The 9 films with (001) faces in the following table were each treated with r2SCAN+rVV10 in VASP, and the table shows the calculated work function and density of states near the Fermi level. The crystal structures had been relaxed with PBEsol before these calculations were carried out.

```
crystal          crystal structure    film  work function (eV)  DOS within 0.2 eV of the Fermi level (states/eV per atom)
BaHgPb(001)                   C2/m  18.3 Å                 2.9                                                       0.35
Ti2NbN3(001)                I4/mmm  12.8 Å                 3.2                                                       0.48
Ti2N(001)                   rutile   6.0 Å                 3.2                                                       0.97
Ti3Nb2N5(001)                 Immm  15.2 Å                 3.4                                                       0.47
PdSi(001)                     Pmmn  20.0 Å                 4.1                                                       0.19
NiPd2IrGe2(001)              P-4m2   6.4 Å                 4.8                                                       0.60
Ta4GaSe8(001)                F-43m   5.2 Å                 4.8                                                       0.61
Cu(001)                        fcc   3.6 Å                 4.8                                                       0.32
ReSi(001)                    P2_13   4.8 Å                 4.9                                                       0.55
```

Knowing the work function of a crystal in this table tells us little about its density of states near the Fermi level. Averaged over the 3 crystals that contain titanium, the density of states near the Fermi level is 0.64 states/eV per atom. The remaining crystals average 0.44 states/eV per atom.